Films with (010) faces that contain oxygen and their mean nearest-neighbour distance and band gap

For this table we took 10 films with (010) faces that contain oxygen and ran PBE calculations in GPAW 26.7.0 to get their mean nearest-neighbour distance and band gap.

\begin{tabular}{lrrrr}
\hline
crystal & crystal structure & film & mean nearest-neighbour distance (Å) & band gap (eV) \\
\hline
ZrTiPb2O6(010) & Amm2 & 16.1 Å & 2.0293 & 2.45 \\
ZrHfO4(010) & Cmmm & 13.8 Å & 2.0279 & 3.45 \\
ZrO2(010) & P2\_1/c & 7.9 Å & 2.0212 & 2.04 \\
Zn2CdO3(010) & Imm2 & 10.2 Å & 1.9843 & 0.82 \\
VWO4(010) & Cmmm & 10.3 Å & 1.9455 & 0.00 \\
TiO2(010) & Pnma & 5.7 Å & 1.8218 & 3.43 \\
VO2(010) & Pnma & 5.8 Å & 1.7834 & 0.00 \\
SiGeO4(010) & P2\_12\_12 & 9.4 Å & 1.7424 & 3.01 \\
KCO2(010) & Pbam & 11.1 Å & 1.6424 & 0.00 \\
SiO2(010) & Pna2\_1 & 10.7 Å & 1.6119 & 3.72 \\
\hline
\end{tabular}

Between band gap and mean nearest-neighbour distance we found no clear relation in this table.